# Calculated density of states near the Fermi level, degree of spin polarisation near the Fermi level and net spin moment per atom of crystals of three elements

So far, 16 crystals of three elements have been calculated with WC in FLEUR, and their density of states near the Fermi level, degree of spin polarisation near the Fermi level and net spin moment per atom are listed in the table. As input, the calculations used structures previously relaxed with PBEsol. Mean atomic masses were taken from the formulas, not from the calculations.

\begin{tabular}{lrrrrr}
\hline
crystal & structure & mean atomic mass (u) & DOS within 0.2 eV of the Fermi level (states/eV per atom) & degree of spin polarisation (\%) & net moment per atom (μB) \\
\hline
MnCr3Te4 & P2/m & 90 & 0.62 & 16.47 & 1.789 \\
Fe5Ni3Pt2 & P4/mmm & 85 & 0.71 & 45.37 & 1.596 \\
Mn2AlCu & Pmmm & 50 & 0.81 & 30.01 & 1.323 \\
MnCo2Ge & Heusler & 61 & 0.32 & 98.12 & 1.250 \\
MnFeNi2 & Pmmm & 57 & 1.24 & 40.08 & 1.200 \\
Mn2Ni5Pt & Pmmm & 75 & 1.11 & 15.82 & 1.104 \\
FeNiPt2 & P2/m & 126 & 0.94 & 59.13 & 1.074 \\
GaFe3P & Pm-3m & 54 & 0.66 & 23.98 & 1.046 \\
Mn3ZnGe2 & P6/mmm & 63 & 0.98 & 6.18 & 0.751 \\
Mn3MoGe4 & R3 & 69 & 0.72 & 6.14 & 0.739 \\
MnAlGe & P4/nmm & 52 & 0.52 & 47.78 & 0.586 \\
CoNiCu2 & Imm2 & 61 & 1.07 & 65.98 & 0.485 \\
MnHg2Sn2 & Fmmm & 139 & 0.37 & 51.15 & 0.182 \\
AlGaNi6 & P4/mmm & 56 & 0.93 & 34.56 & 0.160 \\
Co3Rh3W2 & Amm2 & 107 & 0.72 & 2.93 & 0.153 \\
Mn4HgPb & P-6m2 & 105 & 0.90 & 16.50 & 0.031 \\
\hline
\end{tabular}

- At 1.789 μB, the net spin moment per atom of MnCr3Te4 is the largest in the set, while Mn4HgPb comes lowest with 0.031 μB.
- Across these crystals, mean atomic mass does not follow net spin moment per atom in any obvious way.
- On average, the net spin moment per atom comes to 1.229 μB for the 4 crystals that contain iron, against 0.713 μB for the rest.